### Table of crystals with the Heusler structure with density and bulk modulus

Below are 8 crystals with the Heusler structure with their density and bulk modulus. All values are calculated: LDA, run in GPAW 26.7.0.

| crystal | density (g/cm³) | bulk modulus (GPa) |
|---|---|---|
| Ti2MnCr | 6.664 | 201.0 |
| MgZnCu2 | 7.025 | 116.5 |
| MgZnAg2 | 8.169 | 104.8 |
| ScPd2Sn | 9.411 | 154.6 |
| MgNi2Sn | 7.958 | 143.2 |
| TiGaCu2 | 7.985 | 167.6 |
| ZrZnCu2 | 8.496 | 154.1 |
| LuTiRu2 | 11.465 | 196.3 |

LuTiRu2 has the highest density in the table, 11.465 g/cm³. Ti2MnCr has the lowest, 6.664 g/cm³. The bulk modulus does not track the density here, as far as I can see.